**Summary of maximum shift of a host atom, outward shift of the neighbours and defect formation energy for indium vacancies**

All values in the table are calculated. They cover the maximum shift of a host atom, outward shift of the neighbours and defect formation energy of 6 indium vacancies and come from PBE runs in CP2K 2026.2.

| crystal | crystal structure | defect | max. shift of a host atom (Å) | mean outward shift of neighbours (Å) | defect formation energy (eV) |
|---|---|---|---|---|---|
| InSb | zinc blende | In vacancy, cell of 31 atoms | 0.428 | -0.4 | 2.395 |
| GaInTeSe | – | In vacancy, sheet, cell of 35 atoms | 1.467 | -0.8 | 2.351 |
| In3As2P | Imm2 | In vacancy (next to 3 As and 1 P), cell of 29 atoms | 0.391 | -0.3 | 3.572 |
| InPd5As | P4/mmm | In vacancy, cell of 27 atoms | 0.046 | 0.0 | 3.252 |
| In4As3P | Amm2 | In vacancy (next to 4 As), cell of 31 atoms | 0.356 | -0.3 | 3.147 |
| In4AsN3 | P-43m | In vacancy, cell of 31 atoms | 2.231 | -0.8 | 1.620 |

Crystals with a larger maximum shift of a host atom tend to have a smaller outward shift of the neighbours.